Crystals that contain molybdenum: bulk modulus, transverse speed of sound and entropy at 298 K

We look at 10 crystals that contain molybdenum. Their bulk modulus, transverse speed of sound and entropy at 298 K were calculated with PET-OMAD-S. The code was UPET.

```
crystal,structure,bulk modulus (GPa),transverse speed of sound (km/s),entropy at 298 K (J/(K·mol of atoms))
TiMo,CsCl type,160.94,1.50,32
TaMo,CsCl type,214.91,1.94,34
Nb3Mo,Fm-3m,171.66,1.99,34
ZrMo2,cubic Laves,176.62,2.11,32
TaRuWMo,F-43m,267.82,2.58,34
NbMo3,Cmmm,230.59,2.83,29
IrMo,Pmma,306.29,3.11,32
TaMoN,P4/nmm,307.13,3.47,22
TiMo2B6,R-3m,248.61,5.16,14
VMoC2,P-3m1,318.47,5.42,15
```

Crystals with a higher transverse speed of sound mostly have a higher bulk modulus as well. TiMo2B6 and IrMo are one exception. The transverse speed of sound of TiMo2B6 is higher (5.16 km/s against 3.11 km/s). But its bulk modulus is lower (248.61 GPa against 306.29 GPa).